Computed elastic constant C13 and minimum direct gap for a set of crystals that contain nitrogen

For 13 crystals that contain nitrogen, the elastic constant C13 and minimum direct gap were calculated with HSE06 using the unnamed code. The results are given in the table below.

| crystal | C13 (GPa) | minimum direct gap (eV) |
|---|---|---|
| GaIn4N5 (R-3m) | 99.84 | 1.42 |
| Ti2N2O (I4/mmm) | 141.22 | 2.14 |
| ZnWN2 (P6_3/mmc) | 130.84 | 2.37 |
| ZrCdN2 (P3m1) | 92.50 | 2.41 |
| MgWN2 (P6_3/mmc) | 92.61 | 2.44 |
| Sc4GaN5 (R-3m) | 95.48 | 2.47 |
| MgSn3C4N8 (R-3m) | 56.13 | 2.74 |
| MgTiN2 (P3m1) | 77.14 | 3.02 |
| MgZn3C4N8 (R-3m) | 74.15 | 3.91 |
| ZrZnN2 (P3m1) | 91.76 | 3.96 |
| MgZrN2 (P3m1) | 74.78 | 4.18 |
| MgHfN2 (P3m1) | 74.69 | 4.44 |
| Al4GaN5 (R-3m) | 68.38 | 5.74 |

On the whole, the minimum direct gap and the elastic constant C13 moved in opposite directions: crystals whose minimum direct gap was larger mostly had a lower elastic constant C13. An exception was MgZrN2, whose minimum direct gap of 4.18 eV exceeded the 2.74 eV of MgSn3C4N8, while its elastic constant C13 of 74.78 GPa was higher than the 56.13 GPa of MgSn3C4N8. A similar minimum direct gap did not imply a similar elastic constant C13: ZnWN2 (2.37 eV) and ZrCdN2 (2.41 eV) had values of elastic constant C13 of 130.84 GPa and 92.50 GPa, respectively. The largest minimum direct gap in the set belonged to Al4GaN5, at 5.74 eV, while GaIn4N5 had the smallest minimum direct gap, at 1.42 eV.